## Bulk modulus, volume per atom and longitudinal speed of sound of crystals of four elements

The following 17 crystals of four elements are listed with their bulk modulus, volume per atom and longitudinal speed of sound, as calculated with PET-OMAD-S in the program UPET. The mean atomic mass requires no calculation beyond the formula, so it is not a computed result.

| crystal | mean atomic mass (u) | bulk modulus (GPa) | volume per atom (Å³) | longitudinal speed of sound (km/s) |
|---|---|---|---|---|
| CsPbI2Cl (Pmmm) | 125.87 | 16.6 | 42.1 | 2.1 |
| Ti2Nb2CN3 (P4mm) | 41.95 | 278.9 | 10.1 | 8.5 |
| MgZnAu2Pt8 (Cm) | 170.36 | 208.1 | 15.3 | 3.9 |
| HfTiMoN3 (P3m1) | 60.72 | 253.2 | 10.2 | 6.0 |
| Al2GaP2N (Imm2) | 33.27 | 100.0 | 16.7 | 7.2 |
| ZnCdHgSe3 (Imm2) | 102.55 | 54.3 | 26.3 | 3.5 |
| Ti2NbCN2 (Imm2) | 38.11 | 258.6 | 9.9 | 8.6 |
| TaNb4VN6 (Amm2) | 57.30 | 299.6 | 10.1 | 7.5 |
| Ti2WSi3Ge3 (C2) | 64.64 | 151.3 | 14.4 | 6.3 |
| HfTa2W2C5 (C2/m) | 96.81 | 301.3 | 10.9 | 5.9 |
| TaVWC3 (P3m1) | 75.29 | 317.1 | 10.0 | 6.5 |
| AlGa3Sb3P (Pm) | 79.05 | 54.5 | 26.4 | 4.3 |
| TiPtSiGe (Pmn2_1) | 85.92 | 144.0 | 15.7 | 4.9 |
| VWSi3Ge (Amm2) | 65.28 | 188.1 | 13.4 | 6.9 |
| Mg2ZnHgTe4 (Cm) | 103.12 | 38.0 | 32.3 | 3.2 |
| CaAlSiH (P3m1) | 24.04 | 55.2 | 16.7 | 6.7 |
| Li2In2Te3S (C2) | 82.30 | 28.0 | 29.5 | 3.1 |

Among these crystals, the bulk modulus is highest for TaVWC3 and lowest for CsPbI2Cl, at 317.1 GPa and 16.6 GPa respectively. As a rule, a larger volume per atom goes with a lower bulk modulus, though the pattern is not strict.

One counterexample is HfTa2W2C5, whose volume per atom of 10.9 Å³ is larger than that of Ti2NbCN2 (9.9 Å³), although its bulk modulus, 301.3 GPa, is higher than the 258.6 GPa of Ti2NbCN2. Grouping the table shows a mean bulk modulus of 306.0 GPa among the 3 crystals that contain tantalum and of 130.6 GPa among the remainder. Not all of these crystals have necessarily been made. Such calculations cannot tell which can be, and some exist only on paper.